Crystals of three elements: band gaps

The workflow computed band gaps for 8 crystals of three elements. It used SOGGA as the method and VASP as the program. The results are collected in the following table. Before these calculations, the structures had been relaxed with r2SCAN+rVV10. The mean atomic mass is not a calculated result. It follows directly from the chemical formula.

```
crystal           mean atomic mass (u)  band gap (eV)
Sn8TeSe7 (Cm)                   101.88           0.51
Sn8TeS7 (Cm)                     81.36           0.55
Sn8TeO7 (Cm)                     74.33           0.90
PtSnS4 (P2/m)                    73.67           0.98
HfSnS4 (P2/m)                    70.91           0.00
In2Ge2S5 (P-3m1)                 59.47           0.00
MoSnS4 (P2/m)                    57.15           0.00
TiSnS4 (P2/m)                    49.14           0.00
```

The series Sn8TeO7 0.90 eV, Sn8TeS7 0.55 eV, Sn8TeSe7 0.51 eV replaces one element by the next one down its group. Each step lowers the band gap. As a rule, the mean atomic mass is higher in crystals whose band gap is larger. The tendency does not hold for every pair. For PtSnS4, the band gap is larger than for Sn8TeSe7 (0.98 eV and 0.51 eV), but the mean atomic mass is lower (73.67 u and 101.88 u). Averaged over the 3 crystals that contain tellurium, the band gap is 0.65 eV. Averaged over the others, it is 0.20 eV.